Computed Young's modulus and Poisson's ratio of crystals that contain palladium

I ran PBEsol calculations in VASP 6.6.1 for 11 crystals that contain palladium, and the table gives the Young's modulus and Poisson's ratio that came out of them.

| crystal | structure | Young's modulus (GPa) | Poisson's ratio |
|---|---|---|---|
| Zr2NiPd | P4/mmm | 39.5 | 0.4566 |
| Cd3Pd2 | P-3m1 | 67.8 | 0.3895 |
| HfAlPd2 | P4/mmm | 113.6 | 0.3865 |
| ScPd2Sn | Heusler | 98.5 | 0.3846 |
| PdPtSn2 | P-3m1 | 108.0 | 0.3649 |
| Cu3Pd3Sn2 | P-6m2 | 128.5 | 0.3588 |
| PdMo3 | Cu3Au type | 288.1 | 0.3207 |
| Co5Pd | P4/mmm | 266.9 | 0.3057 |
| Zr3TiPd4Sn4 | P-43m | 154.4 | 0.3047 |
| PdPt3As8 | R-3 | 212.1 | 0.2629 |
| Mn3Pd | Cu3Au type | 416.7 | 0.2447 |

The Young's modulus ranges from 39.5 GPa for Zr2NiPd to 416.7 GPa for Mn3Pd. Crystals with a higher Young's modulus mostly have a lower Poisson's ratio. PdMo3 and Zr3TiPd4Sn4 go against this: with 288.1 GPa against 154.4 GPa, PdMo3 has the higher Young's modulus, while its Poisson's ratio (0.3207) is higher than that of Zr3TiPd4Sn4 (0.3047).